### Data set on crystals of space group Pmc2_1 that contain nitrogen: lattice parameter c and effective hole mass

In the table, 16 crystals of space group Pmc2_1 that contain nitrogen are listed together with their lattice parameter c and effective hole mass, obtained from PBEsol calculations performed in VASP 6.6.1.

```json
[
  {"crystal": "GaInN2", "c (Å)": 5.45, "hole mass (mₑ)": 0.2},
  {"crystal": "B2PN", "c (Å)": 4.76, "hole mass (mₑ)": 0.3},
  {"crystal": "AlGaPN", "c (Å)": 5.69, "hole mass (mₑ)": 0.4},
  {"crystal": "Al2PN", "c (Å)": 5.61, "hole mass (mₑ)": 0.4},
  {"crystal": "InAlN2", "c (Å)": 5.38, "hole mass (mₑ)": 0.5},
  {"crystal": "GaAlN2", "c (Å)": 5.10, "hole mass (mₑ)": 0.6},
  {"crystal": "ScBN2", "c (Å)": 4.52, "hole mass (mₑ)": 0.7},
  {"crystal": "ZnAlNO", "c (Å)": 5.10, "hole mass (mₑ)": 1.0},
  {"crystal": "YGaN2", "c (Å)": 5.17, "hole mass (mₑ)": 1.0},
  {"crystal": "AlCdNO", "c (Å)": 5.31, "hole mass (mₑ)": 1.1},
  {"crystal": "CaAlNO", "c (Å)": 5.13, "hole mass (mₑ)": 1.2},
  {"crystal": "Zn3MoN4", "c (Å)": 5.35, "hole mass (mₑ)": 1.3},
  {"crystal": "Zn3WN4", "c (Å)": 5.38, "hole mass (mₑ)": 1.4},
  {"crystal": "MgAlNO", "c (Å)": 4.93, "hole mass (mₑ)": 1.4},
  {"crystal": "ScInN2", "c (Å)": 5.48, "hole mass (mₑ)": 1.6},
  {"crystal": "ScGaN2", "c (Å)": 5.11, "hole mass (mₑ)": 3.8}
]
```

The lattice parameters c range from 4.52 Å for ScBN2 to 5.69 Å for AlGaPN. When the effective hole mass is compared with the lattice parameter c across the table, no systematic trend emerges.